### Calculated density of states near the Fermi level and maximum atomic spin moment of iron vacancies

This table collects calculated density of states near the Fermi level and maximum atomic spin moment for 10 iron vacancies. All values come from PBE calculations carried out in Quantum ESPRESSO 7.5.

| crystal | crystal structure | defect | DOS within 0.4 eV of the Fermi level (states/eV per atom) | max. spin moment of an atom (μB) |
|---|---|---|---|---|
| FeNi6Pt | P4/mmm | Fe vacancy, cell of 31 atoms | 1.262 | 2.90 |
| FeNi | R-3m | Fe vacancy, cell of 31 atoms | 1.074 | 2.65 |
| ZrFe2 | cubic Laves | Fe vacancy, cell of 23 atoms | 0.922 | 1.97 |
| Fe6NiPt | P4/mmm | Fe vacancy (next to 10 Fe and 4 Pt), cell of 31 atoms | 0.920 | 2.93 |
| Fe2Ni3Pt3 | P-4m2 | Fe vacancy (next to 4 Ni and 8 Pt), cell of 31 atoms | 0.887 | 3.22 |
| FeNi3 | Cu3Au type | Fe vacancy, cell of 31 atoms | 0.850 | 2.95 |
| Fe7Co | Im-3m | Fe vacancy (next to 2 Co and 6 Fe), cell of 31 atoms | 0.816 | 2.62 |
| LuVFeO4 | R3m | Fe vacancy, cell of 27 atoms | 0.599 | 3.42 |
| Cr2FeS4 | spinel | Fe vacancy, cell of 27 atoms | 0.427 | 3.13 |
| GeFe2O4 | spinel | Fe vacancy, cell of 27 atoms | 0.326 | 3.55 |

As a rule, though not without exceptions, the crystals whose maximum atomic spin moment is larger have the lower density of states near the Fermi level. One exception is the Fe vacancy in Fe6NiPt: its maximum atomic spin moment of 2.93 μB is larger than the 2.62 μB of the Fe vacancy in Fe7Co, but its density of states near the Fermi level, 0.920 states/eV per atom, is higher than that of the Fe vacancy in Fe7Co, 0.816 states/eV per atom.

Close agreement in maximum atomic spin moment between the Fe vacancy in FeNi6Pt and the Fe vacancy in FeNi3 (2.90 μB against 2.95 μB) is not matched in density of states near the Fermi level, where the values are 1.262 states/eV per atom and 0.850 states/eV per atom. No crystal in the table exceeds the maximum atomic spin moment of the Fe vacancy in GeFe2O4, which is 3.55 μB, and none falls below that of the Fe vacancy in ZrFe2, which is 1.97 μB.